**Calculated lattice parameter a and minimum optical phonon frequency of crystals of space group P4/mmm that contain hydrogen**

I ran SevenNet-l3i5 calculations in SevenNet for 7 crystals of space group P4/mmm that contain hydrogen, and the table gives the resulting lattice parameter a and minimum optical phonon frequency.

```
crystal  a (Å)  min. optical phonon at Γ (cm⁻¹)
YHF2     4.396                             64.6
Na4H3F   3.400                             92.7
MgInHC   3.442                           -423.9
MgScHC   3.284                            -59.0
MgAlHC   2.951                           -585.9
MgGaHC   3.106                           -624.4
AlTlH4   3.538                             49.9
```

As a rule, though not without exceptions, a higher minimum optical phonon frequency goes together with a larger lattice parameter a in this table. Compare Na4H3F with AlTlH4. The minimum optical phonon frequency is 92.7 cm⁻¹ for Na4H3F and 49.9 cm⁻¹ for AlTlH4, so it is higher for Na4H3F, yet the lattice parameter a of Na4H3F, 3.400 Å, is smaller than the 3.538 Å of AlTlH4.

For clarity, a negative value in the frequency column should be read as an imaginary frequency, which means the structure is not stable as given.